# Calculated Fermi velocity and density of states near the Fermi level of crystals that contain hafnium

I calculated the Fermi velocity and density of states near the Fermi level of 11 crystals that contain hafnium with rSCAN, running VASP, and set out the values in the table below. The atomic positions and cell shapes are those obtained by an earlier relaxation with PBEsol. The mean atomic mass in the table is not a result of the calculations. It follows directly from the chemical formula.

| crystal | structure | mean atomic mass (u) | mean Fermi velocity (×10⁵ m/s) | DOS within 0.2 eV of the Fermi level (states/eV per atom) |
|---|---|---|---|---|
| HfVCN | R3m | 63.86 | 4.18 | 0.425 |
| HfCrCN | R3m | 64.13 | 4.02 | 0.280 |
| HfCrCN | P3m1 | 64.13 | 3.17 | 0.393 |
| HfFeNO | R3m | 66.09 | 1.70 | 0.448 |
| HfMoCN | P3m1 | 75.11 | 3.63 | 0.350 |
| HfSiSnC | P3m1 | 84.32 | 3.02 | 0.525 |
| HfWCN | P3m1 | 97.09 | 3.68 | 0.359 |
| HfWN2 | P3m1 | 97.59 | 2.26 | 0.234 |
| HfCo2Sn | Heusler | 103.77 | 5.46 | 0.181 |
| Hf2NiRu | P4/mmm | 129.19 | 4.30 | 0.653 |
| HfPd2 | I4/mmm | 130.44 | 4.46 | 0.577 |

The highest density of states near the Fermi level in the table belongs to Hf2NiRu and the lowest to HfCo2Sn. I can see no clear relation between mean atomic mass and density of states near the Fermi level in this table.

Along HfCrCN (P3m1) 0.393 states/eV per atom, HfMoCN 0.350 states/eV per atom, HfWCN 0.359 states/eV per atom, with one element replaced by the next one down its group each time, the density of states near the Fermi level does not move in one direction only. Among the crystals that contain nitrogen, of which there are 7, the density of states near the Fermi level averages 0.356 states/eV per atom, while among the rest it averages 0.484 states/eV per atom.